# Table of band gap on the k-point mesh and net spin moment per atom for crystals that contain molybdenum

For 12 crystals that contain molybdenum, the band gap on the k-point mesh and net spin moment per atom were calculated with r2SCAN using VASP, and the results are given below. All calculations use crystal structures relaxed previously with PBE+U. A gap below 0.1 eV counts as zero. The mean atomic mass is not a calculated result but follows from the formula.

```
crystal             gap on the k-point mesh (eV)  net moment per atom (μB)  mean atomic mass (u)
NiMoO4 (C2/m)                                2.4                     0.333                    36
Ca4Ni6MoO16 (Fmm2)                           1.0                     0.000                    32
Sr4Ni6MoO16 (Fmm2)                           0.9                     0.000                    39
Ba4Ni6MoO16 (Fmm2)                           0.6                     0.000                    46
Fe2Mo2O7 (Fdd2)                              0.3                     0.000                    38
LiMnMo2O8 (C2/c)                             0.3                     0.333                    32
Li2VMo2O8 (P1)                               0.1                     0.231                    30
Ba5Mn4MoO15 (Cmmm)                           0.0                     0.560                    50
Ba2FeMoO6 (Fm-3m)                            0.0                     0.400                    52
CsMn3MoO9 (P-6c2)                            0.0                     0.714                    38
VMn2MoO8 (C2/m)                              0.0                     0.750                    32
Mg2FeMo2O8 (Cmce)                            0.0                     0.154                    33
```

The mean net spin moment per atom is 0.589 μB for the 4 crystals that contain manganese and 0.140 μB for the others. The band gap on the k-point mesh and the net spin moment per atom tend to move in opposite directions: a larger band gap on the k-point mesh usually goes with a smaller net spin moment per atom. NiMoO4 departs from this pattern relative to Fe2Mo2O7. Its band gap on the k-point mesh is larger, 2.4 eV against 0.3 eV, while its net spin moment per atom is larger, 0.333 μB against 0.000 μB. LiMnMo2O8 compared with Mg2FeMo2O8 gives a second exception. Its band gap on the k-point mesh is larger (0.3 eV against 0.0 eV), and its net spin moment per atom is nevertheless larger (0.333 μB against 0.154 μB).